## Calculated change in volume per atom, distance to the site's neighbours and maximum gap near the Fermi level for point defects in crystals that contain antimony

The table below lists the change in volume per atom, distance to the site's neighbours and maximum gap near the Fermi level of 10 point defects in crystals that contain antimony, all calculated with PBEsol in VASP 6.6.1.

```
crystal	crystal structure	defect	change in volume (%)	mean distance to neighbours (Å)	max. gap near the Fermi level (eV)
AlGa3Sb4	Pmm2	Te-doped, cell of 32 atoms	1.203	2.752	0.20
Al2SbAs	R3m	Pb-doped, cell of 28 atoms	2.352	2.846	0.31
AlSb	zinc blende	6.25% Pb	2.124	2.941	0.32
Al2GaInSb4	Cm	6.25% Te	1.062	2.821	0.32
Pt4SbP7	R3	7.14% Sn	2.683	2.556	0.41
AlGaSbAs	R3m	Te-doped, cell of 28 atoms	0.741	2.702	0.49
RbGaSbH	P3m1	Bi-doped, cell of 36 atoms	0.575	2.748	0.58
Al7Sb3As2P2	R3m	16.7% Si	0.262	2.458	0.60
Al3InSb4	P-43m	P-doped, cell of 32 atoms	-2.160	2.468	0.81
ZnSb2O4	P4_2/mbc	Pb-doped, cell of 28 atoms	-0.024	2.251	2.16
```

Looking down the column, AlSb with 6.25% Pb has the largest distance to the site's neighbours in the table (2.941 Å), while Pb-doped ZnSb2O4 has the smallest (2.251 Å). One trend stands out: when the distance to the site's neighbours is larger, the maximum gap near the Fermi level is in most cases smaller. Looking closely, AlSb with 6.25% Pb and Te-doped AlGa3Sb4 do not fit the pattern. The distance to the site's neighbours is 2.941 Å for AlSb with 6.25% Pb and 2.752 Å for Te-doped AlGa3Sb4, while the maximum gap near the Fermi level is 0.32 eV for AlSb with 6.25% Pb and 0.20 eV for Te-doped AlGa3Sb4, so the maximum gap near the Fermi level of AlSb with 6.25% Pb is larger. Splitting the table into two groups helps. Those that contain aluminium, 7 crystals in all, average 2.713 Å in distance to the site's neighbours, compared with 2.518 Å for the rest.